Crystals that contain zirconium: transverse speed of sound, volume per atom, shear modulus and longitudinal speed of sound

I ran SevenNet-0 calculations in SevenNet 0.13.0 for 16 crystals that contain zirconium. The table gives their transverse speed of sound, volume per atom, shear modulus and longitudinal speed of sound.

| crystal | structure | transverse speed of sound (km/s) | volume per atom (Å³) | shear modulus (GPa) | longitudinal speed of sound (km/s) |
|---|---|---|---|---|---|
| Zr2HfN3 | P2/m | 3.27 | 12.10 | 98.41 | 6.57 |
| Zr2SiSnO8 | Pmmm | 4.02 | 11.83 | 86.40 | 7.79 |
| Sr2ZrRuO6 | P4/mmm | 3.46 | 13.78 | 67.81 | 6.59 |
| Zr2Hf2NbN5 | R3m | 3.02 | 11.82 | 89.87 | 6.36 |
| ZrHfGe2 | P4/mmm | 1.92 | 20.45 | 30.96 | 4.18 |
| ZrWN2 | P-3m1 | 2.83 | 10.95 | 91.83 | 6.57 |
| ZrRu | CsCl type | 1.73 | 17.68 | 26.94 | 4.94 |
| ZrMnAlCo | F-43m | 2.09 | 14.33 | 29.40 | 5.08 |
| ZrNbCrN3 | Imm2 | 3.02 | 10.90 | 64.21 | 7.21 |
| ZrV2 | cubic Laves | 0.60 | 16.61 | 2.31 | 4.68 |
| Zr2HfN3 | P-3m1 | 3.25 | 12.10 | 97.66 | 6.57 |
| ZrTiNb2Si4 | Pm | 3.17 | 15.95 | 57.16 | 6.26 |
| Ba3Zr2O7 | I4/mmm | 3.28 | 16.66 | 63.02 | 5.84 |
| ZrHfCN | P4/mmm | 3.60 | 12.45 | 127.95 | 6.54 |
| ZrTaW2 | P2/m | 1.08 | 18.14 | 17.08 | 3.73 |
| ZrHfAl6 | Cmcm | 2.36 | 17.33 | 28.83 | 5.21 |

Crystals with a higher longitudinal speed of sound mostly have a smaller volume per atom. It is a tendency, not a strict rule. Sr2ZrRuO6 and Zr2Hf2NbN5 go against this. Sr2ZrRuO6 has the higher longitudinal speed of sound, 6.59 km/s against 6.36 km/s. Yet its volume per atom is larger, 13.78 Å³ against 11.82 Å³. Split the table by whether the crystals contain nitrogen. The 6 that do average 11.72 Å³ in volume per atom, the others 16.28 Å³.